Films that contain molybdenum: work function, surface energy and mean nearest-neighbour distance

The following table gives the work function, surface energy and mean nearest-neighbour distance for 8 films that contain molybdenum. Every entry is the result of an r2SCAN calculation performed with the unnamed plane-wave code.

```
crystal         crystal structure    film  work function (eV)  surface energy (J/m²)  mean nearest-neighbour distance (Å)
MoB2(11-20)                P6/mmm   6.0 Å               5.333                  2.199                                 1.93
InMoO4(010)                  Cmmm  10.2 Å               4.809                  0.830                                 1.99
Nb4WMo5(110)               P4/mmm   4.5 Å               4.428                  2.859                                 2.61
MoN(11-20)                WC type  12.8 Å               4.327                  2.055                                 2.14
TiMo2Si6(001)                C222  19.5 Å               4.294                  2.172                                 2.50
W4Mo3(001)                 I4/mmm  11.0 Å               4.083                  4.325                                 2.67
TiMoN(100)                   Imma   6.2 Å               3.631                  2.142                                 2.01
BaMo3Te3(0001)             P6_3/m  11.4 Å               3.275                  0.760                                 2.82
```

By and large, work function and mean nearest-neighbour distance run against each other in this table. I note an exception in Nb4WMo5(110) and TiMoN(100). Although Nb4WMo5(110) has a larger work function (4.428 eV) than TiMoN(100) (3.631 eV), its mean nearest-neighbour distance of 2.61 Å is larger than the 2.01 Å found for TiMoN(100). The largest mean nearest-neighbour distance in the table belongs to BaMo3Te3(0001) and the smallest to MoB2(11-20).